### Table of density and shear modulus for crystals of space group Cm that contain antimony

The density and shear modulus shown here for 13 crystals of space group Cm that contain antimony come from PET-MAD-S 1.6 calculations run in UPET.

| crystal | density (g/cm³) | shear modulus (GPa) |
|---|---|---|
| In8Ag6BiSb | 8.30 | 6.2 |
| In4BiSbP2 | 5.74 | 21.6 |
| GaIn3Sb4 | 5.60 | 22.4 |
| Ga2In3Sb4As | 5.59 | 24.6 |
| Ga5InSb6 | 5.52 | 28.6 |
| AlIn3Sb2P2 | 4.91 | 26.7 |
| AlGa5Sb3P3 | 4.75 | 38.4 |
| AlBSbAs | 4.68 | 48.4 |
| Al2In6SbAsP6 | 4.56 | 31.4 |
| Al2GaSb2As | 4.53 | 32.0 |
| Al5GaSbAs3P2 | 3.67 | 39.4 |
| Al5In2SbAsP5 | 3.63 | 37.4 |
| Al3Ga2SbP4 | 3.53 | 42.4 |

There is a general tendency here: the shear modulus is mostly lower where the density is higher. AlBSbAs doesn't follow this tendency: its density is higher than that of Al5In2SbAsP5 (4.68 g/cm³ against 3.63 g/cm³), yet its shear modulus is higher (48.4 GPa against 37.4 GPa). At 8.30 g/cm³, the density of In8Ag6BiSb is the highest density here. The lowest density is that of Al3Ga2SbP4, at 3.53 g/cm³.